**Crystals that contain gallium: calculated density of states near the Fermi level and density**

Using VASP 6.6.1 with PBEsol, we obtained the density of states near the Fermi level and density of 13 crystals that contain gallium, listed below.

| crystal | DOS within 0.2 eV of the Fermi level (states/eV per atom) | density (g/cm³) |
|---|---|---|
| Ga3InBAs5 (R3m) | 0.04 | 5.4 |
| Ga3AsN2 (Imm2) | 0.06 | 6.0 |
| Ga3SbAs3P (Pm) | 0.17 | 5.4 |
| Ga4Bi3Sb (I4mm) | 0.28 | 8.4 |
| GaAg3 (Cu3Au type) | 0.31 | 10.0 |
| Ga2CuSn (Pmm2) | 0.31 | 7.4 |
| Ca2GaSi (Amm2) | 0.33 | 3.0 |
| ScGa2 (P6/mmm) | 0.38 | 6.0 |
| Al7Ga (Cmmm) | 0.42 | 3.3 |
| Ti6AlGaC2 (P4/mmm) | 0.59 | 4.8 |
| BaMgGa (P4/nmm) | 0.77 | 4.4 |
| Mn6GaInN2 (P4/mmm) | 0.80 | 8.3 |
| AlGaCu2Rh2Ru2 (P4mm) | 1.25 | 10.2 |

The density is highest for AlGaCu2Rh2Ru2 (10.2 g/cm³) and lowest for Ca2GaSi (3.0 g/cm³). In this table, the density and the density of states near the Fermi level show no clear relation. The density hardly separates GaAg3 (10.0 g/cm³) from AlGaCu2Rh2Ru2 (10.2 g/cm³), whereas the density of states near the Fermi level does (0.31 states/eV per atom versus 1.25 states/eV per atom).